## Calculated outward shift of the neighbours, maximum shift of a host atom and density of states near the Fermi level of point defects in crystals that contain carbon

These are calculated values, not measured ones: outward shift of the neighbours, maximum shift of a host atom and density of states near the Fermi level for 15 point defects in crystals that contain carbon, computed with PBEsol using VASP 6.6.1.

| crystal | crystal structure | defect | mean outward shift of neighbours (Å) | max. shift of a host atom (Å) | DOS within 0.4 eV of the Fermi level (states/eV per atom) |
|---|---|---|---|---|---|
| Si4Ge3C | R3m | C-on-Si antisite (site 2 of 4), cell of 32 atoms | -0.3 | 0.3 | 0.12 |
| TaSiC2 | P6_3mc | Si-on-Ta antisite, cell of 32 atoms | -0.2 | 0.2 | 0.33 |
| Si3C | P-4m2 | C vacancy, cell of 31 atoms | -0.2 | 0.3 | 0.26 |
| WMoC | P3m1 | Mo vacancy, cell of 26 atoms | -0.1 | 0.1 | 0.46 |
| Ti3TlC | Pm-3m | Tl vacancy, cell of 34 atoms | 0.0 | 0.0 | 0.83 |
| Nb2CN | P-3m1 | C-on-N antisite, cell of 36 atoms | 0.0 | 0.0 | 0.41 |
| Ta4CN | P-3m1 | N-on-C antisite, cell of 24 atoms | 0.0 | 0.0 | 0.37 |
| TaWCN | Pmm2 | N-on-C antisite, cell of 32 atoms | 0.0 | 0.0 | 0.08 |
| Ta2NbWC4 | P3m1 | Nb-on-Ta antisite (site 1 of 2), cell of 32 atoms | 0.0 | 0.0 | 0.25 |
| W4MoC5 | Cm | C vacancy (site 4 of 5), cell of 29 atoms | 0.0 | 0.0 | 0.25 |
| HfTi2CN2 | P3m1 | N vacancy (next to 3 Hf and 3 Ti), cell of 23 atoms | 0.1 | 0.1 | 0.35 |
| Ti4CN3 | R-3m | Ti vacancy (next to 3 C and 3 N), cell of 31 atoms | 0.1 | 0.1 | 0.31 |
| TiNbCN | I-4m2 | C vacancy (next to 2 Nb and 4 Ti), cell of 31 atoms | 0.1 | 0.1 | 0.40 |
| ZrHf2C3 | P-3m1 | Hf vacancy, cell of 23 atoms | 0.1 | 0.1 | 0.30 |
| NbSiC2 | P6_3mc | Si vacancy, cell of 31 atoms | 0.2 | 0.2 | 0.38 |

The extremes of the density of states near the Fermi level are the Tl vacancy in Ti3TlC at 0.83 states/eV per atom and the N-on-C antisite in TaWCN at 0.08 states/eV per atom. There is no clear trend between the density of states near the Fermi level and the outward shift of the neighbours here. The 4 crystals that contain titanium have a mean density of states near the Fermi level of 0.47 states/eV per atom, against 0.29 states/eV per atom for the rest.